Bulk modulus, maximum zone-centre phonon frequency without LO shift, shear modulus and formation energy of crystals that contain gallium: calculated values

Listed below are 20 crystals that contain gallium with their bulk modulus, maximum zone-centre phonon frequency without LO shift, shear modulus and formation energy. These are calculated values, obtained with PET-OMat-S in UPET.

```json
[
  {"crystal": "Na2AlGaTe4", "structure": "Pc", "bulk modulus (GPa)": 21, "max. phonon at Γ, no LO shift (cm⁻¹)": 317.7, "shear modulus (GPa)": 7, "formation energy (eV/atom)": -0.646},
  {"crystal": "Ga2S3", "structure": "R-3c", "bulk modulus (GPa)": 83, "max. phonon at Γ, no LO shift (cm⁻¹)": 342.0, "shear modulus (GPa)": 23, "formation energy (eV/atom)": -0.476},
  {"crystal": "GaIn4As3P2", "structure": "R3m", "bulk modulus (GPa)": 53, "max. phonon at Γ, no LO shift (cm⁻¹)": 309.9, "shear modulus (GPa)": 29, "formation energy (eV/atom)": -0.224},
  {"crystal": "Al2GaSb2As", "structure": "Imm2", "bulk modulus (GPa)": 51, "max. phonon at Γ, no LO shift (cm⁻¹)": 335.3, "shear modulus (GPa)": 31, "formation energy (eV/atom)": -0.216},
  {"crystal": "AlGa3SbAs3", "structure": "Pm", "bulk modulus (GPa)": 55, "max. phonon at Γ, no LO shift (cm⁻¹)": 340.2, "shear modulus (GPa)": 35, "formation energy (eV/atom)": -0.288},
  {"crystal": "Al4Ga2SbAs5", "structure": "P3m1", "bulk modulus (GPa)": 60, "max. phonon at Γ, no LO shift (cm⁻¹)": 359.1, "shear modulus (GPa)": 35, "formation energy (eV/atom)": -0.351},
  {"crystal": "GaAlAs2", "structure": "P3m1", "bulk modulus (GPa)": 63, "max. phonon at Γ, no LO shift (cm⁻¹)": 345.1, "shear modulus (GPa)": 39, "formation energy (eV/atom)": -0.402},
  {"crystal": "GaNiIrBi", "structure": "Pmn2_1", "bulk modulus (GPa)": 121, "max. phonon at Γ, no LO shift (cm⁻¹)": 236.3, "shear modulus (GPa)": 41, "formation energy (eV/atom)": -0.071},
  {"crystal": "AlGa4As3P2", "structure": "I-4m2", "bulk modulus (GPa)": 66, "max. phonon at Γ, no LO shift (cm⁻¹)": 382.2, "shear modulus (GPa)": 41, "formation energy (eV/atom)": -0.389},
  {"crystal": "GdGa2Cu", "structure": "Cmmm", "bulk modulus (GPa)": 77, "max. phonon at Γ, no LO shift (cm⁻¹)": 245.7, "shear modulus (GPa)": 44, "formation energy (eV/atom)": -0.511},
  {"crystal": "Ga5AsP4", "structure": "R3m", "bulk modulus (GPa)": 72, "max. phonon at Γ, no LO shift (cm⁻¹)": 369.3, "shear modulus (GPa)": 47, "formation energy (eV/atom)": -0.396},
  {"crystal": "Al2Ga2SbN3", "structure": "Pm", "bulk modulus (GPa)": 97, "max. phonon at Γ, no LO shift (cm⁻¹)": 741.7, "shear modulus (GPa)": 53, "formation energy (eV/atom)": -0.304},
  {"crystal": "GaIn4N5", "structure": "R3m", "bulk modulus (GPa)": 124, "max. phonon at Γ, no LO shift (cm⁻¹)": 616.4, "shear modulus (GPa)": 60, "formation energy (eV/atom)": -0.029},
  {"crystal": "Al5Ga5C6N2", "structure": "P3m1", "bulk modulus (GPa)": 145, "max. phonon at Γ, no LO shift (cm⁻¹)": 789.9, "shear modulus (GPa)": 98, "formation energy (eV/atom)": -0.053},
  {"crystal": "Al2GaPtRu2", "structure": "Cmmm", "bulk modulus (GPa)": 193, "max. phonon at Γ, no LO shift (cm⁻¹)": 325.4, "shear modulus (GPa)": 98, "formation energy (eV/atom)": -0.709},
  {"crystal": "Cr3Ga2W3", "structure": "Pmm2", "bulk modulus (GPa)": 203, "max. phonon at Γ, no LO shift (cm⁻¹)": 270.6, "shear modulus (GPa)": 104, "formation energy (eV/atom)": 0.121},
  {"crystal": "Sc2AlGa2N5", "structure": "R3m", "bulk modulus (GPa)": 200, "max. phonon at Γ, no LO shift (cm⁻¹)": 699.9, "shear modulus (GPa)": 106, "formation energy (eV/atom)": -0.999},
  {"crystal": "Sc4Ga3N7", "structure": "C2/m", "bulk modulus (GPa)": 186, "max. phonon at Γ, no LO shift (cm⁻¹)": 664.8, "shear modulus (GPa)": 114, "formation energy (eV/atom)": -1.119},
  {"crystal": "Ga4InN5", "structure": "R-3m", "bulk modulus (GPa)": 189, "max. phonon at Γ, no LO shift (cm⁻¹)": 590.2, "shear modulus (GPa)": 118, "formation energy (eV/atom)": 0.055},
  {"crystal": "ScGaN2", "structure": "P4/mmm", "bulk modulus (GPa)": 191, "max. phonon at Γ, no LO shift (cm⁻¹)": 536.8, "shear modulus (GPa)": 132, "formation energy (eV/atom)": -0.928}
]
```

In this table, the formation energy and the maximum zone-centre phonon frequency without LO shift do not appear to be related in any clear way.